Table of maximum gap near the Fermi level and maximum atomic spin moment: point defects in crystals that contain silicon

Logged here are 17 point defects in crystals that contain silicon with their maximum gap near the Fermi level and maximum atomic spin moment, computed at the RPBE level using SIESTA. Before these calculations, all structures were relaxed with PBE.

| crystal | crystal structure | defect | max. gap near the Fermi level (eV) | max. spin moment of an atom (μB) |
|---|---|---|---|---|
| LuScSi2O7 | C2 | F-doped, cell of 33 atoms | 4.65 | 0.36 |
| Sc2Si2O7 | C2/m | Ti-doped, cell of 55 atoms | 3.24 | 0.88 |
| Si3N4 | P31c | S-doped, cell of 28 atoms | 3.24 | 0.17 |
| Si2GeN4 | Pm | Ge vacancy (site 2 of 2), cell of 27 atoms | 3.05 | 0.86 |
| Mg4SiSnO8 | P2/m | Mg vacancy (5-fold site), cell of 27 atoms | 3.01 | 0.46 |
| LuTaSi2O8 | I-4 | Si vacancy (site 1 of 2), cell of 23 atoms | 2.91 | 0.69 |
| BaSiN2 | Cmce | S-doped, cell of 32 atoms | 2.70 | 0.16 |
| SiGeO4 | P2_12_12 | Ge vacancy, cell of 23 atoms | 2.66 | 0.54 |
| ZrHfSi2O8 | I-4m2 | Bi-doped, cell of 36 atoms | 2.66 | 0.29 |
| TiSiO4 | P2 | Ti vacancy (site 2 of 2), cell of 35 atoms | 2.65 | 0.97 |
| HfSiGe2O8 | P2 | Ge vacancy (site 2 of 2), cell of 23 atoms | 2.48 | 0.69 |
| SiGeN2O | Cm | 16.7% Bi | 2.29 | 0.29 |
| HfSi2SnO8 | I-4m2 | Si vacancy (site 1 of 2), cell of 35 atoms | 1.77 | 0.86 |
| Si5GeN8 | I-4 | N interstitial, cell of 29 atoms | 1.26 | 0.35 |
| Si3Ge3N8 | R3 | N vacancy (next to 1 Ge and 2 Si), cell of 27 atoms | 0.96 | 0.43 |
| HfSiC2 | R3m | Si vacancy, cell of 27 atoms | 0.56 | 0.34 |
| SiSnC2 | P3m1 | C interstitial, cell of 37 atoms | 0.33 | 0.70 |

Of the crystals listed, F-doped LuScSi2O7 has the largest maximum gap near the Fermi level, at 4.65 eV, whilst the C interstitial in SiSnC2 has the smallest, at 0.33 eV. Maximum atomic spin moment and maximum gap near the Fermi level do not appear to be connected in any clear way across these crystals. With a maximum atomic spin moment of 0.69 μB, the Si vacancy in LuTaSi2O8 is very near the C interstitial in SiSnC2 at 0.70 μB. The maximum gap near the Fermi level is another matter: 2.91 eV against 0.33 eV.